Calculations with PBE in VASP gave volume per atom and density for 15 crystals of space group Immm that contain hydrogen. The table collects the results. The mean atomic mass is not a calculated result. It follows from the formula.

```
crystal  volume per atom (Å³)  density (g/cm³)  mean atomic mass (u)
LaH                     18.23             6.37                 69.96
K3HF4                   16.30             2.47                 24.29
KAlH5                   15.57             1.08                 10.16
SnH2                    13.07             5.11                 40.24
Hf2H5                   11.26             7.63                 51.72
Hf3H4                   10.98            11.66                 77.07
NaBeH2                  10.94             1.29                  8.50
MgH2                     8.92             1.63                  8.77
LiTmH4                   8.47             5.88                 29.98
Li3BH6                   8.19             0.76                  3.77
AlB2H2                   7.74             2.17                 10.12
NaOs2H6                  7.63             9.90                 45.50
Li2H3                    7.07             0.79                  3.38
BeH2                     6.64             0.92                  3.68
LiH2                     6.61             0.75                  2.99
```

Where the mean atomic mass is higher, the density is usually higher too. Compare LaH with NaOs2H6. The mean atomic mass of LaH is higher: 69.96 u against 45.50 u. The density of LaH is lower: 6.37 g/cm³ against 9.90 g/cm³. The volume per atom of LaH is 18.23 Å³. That of NaOs2H6 is 7.63 Å³. This difference outweighs the heavier atoms of LaH. As a result, LaH is the less dense crystal. Another departure from the tendency involves KAlH5 and MgH2. Of the two, KAlH5 has the higher mean atomic mass (10.16 u versus 8.77 u). Its density is lower, however, with 1.08 g/cm³ versus 1.63 g/cm³ for MgH2. KAlH5 is less dense than MgH2 despite its heavier atoms. The reason is the volume per atom. It is 15.57 Å³ for KAlH5 and 8.92 Å³ for MgH2. Density equals the mean atomic mass divided by this volume.